Below are the density of states near the Fermi level, mean nearest-neighbour distance and density for 15 crystals of space group P4/mmm that contain carbon. I obtained every value from PBE calculations run in Quantum ESPRESSO.

```
crystal	DOS within 0.2 eV of the Fermi level (states/eV per atom)	mean nearest-neighbour distance (Å)	density (g/cm³)
ZrTiC2	0.157	2.266	5.77
TaAlC2	0.230	2.192	9.09
ZrTaC2	0.287	2.281	10.24
HfNbCN	0.367	2.249	10.70
ZrNbCN	0.375	2.264	7.43
TiNbCN	0.380	2.188	6.60
Ti4CN3	0.401	2.121	5.24
ZrVC2	0.493	2.208	6.20
TaCrC2	0.506	2.170	10.30
CrMoC2	0.524	2.116	7.35
MgAlNi6C2	0.556	2.042	6.49
HfVCN	0.659	2.160	9.84
V2PC	0.795	2.254	5.23
Mn2FeSnC	0.889	2.103	8.39
Mn2Cr2C	1.143	2.022	7.14
```

The mean nearest-neighbour distance ranges from 2.022 Å for Mn2Cr2C to 2.281 Å for ZrTaC2. As far as I can see, the density of states near the Fermi level tends to run against the mean nearest-neighbour distance: where the mean nearest-neighbour distance is larger, the density of states near the Fermi level is usually lower. The trend does not hold for V2PC and Ti4CN3. Although the mean nearest-neighbour distance of V2PC is larger (2.254 Å compared with 2.121 Å), its density of states near the Fermi level of 0.795 states/eV per atom is higher than the 0.401 states/eV per atom of Ti4CN3. I see a further case with ZrNbCN and TaAlC2: ZrNbCN has the larger mean nearest-neighbour distance (2.264 Å, compared with 2.192 Å for TaAlC2), but its density of states near the Fermi level is higher, at 0.375 states/eV per atom against 0.230 states/eV per atom. ZrNbCN and V2PC have nearly the same mean nearest-neighbour distance (2.264 Å and 2.254 Å), yet their density of states near the Fermi level differs clearly, at 0.375 states/eV per atom against 0.795 states/eV per atom. Replacing one element by the members below it in its group moves the mean nearest-neighbour distance up at some steps and down at others: TiNbCN 2.188 Å, ZrNbCN 2.264 Å, HfNbCN 2.249 Å.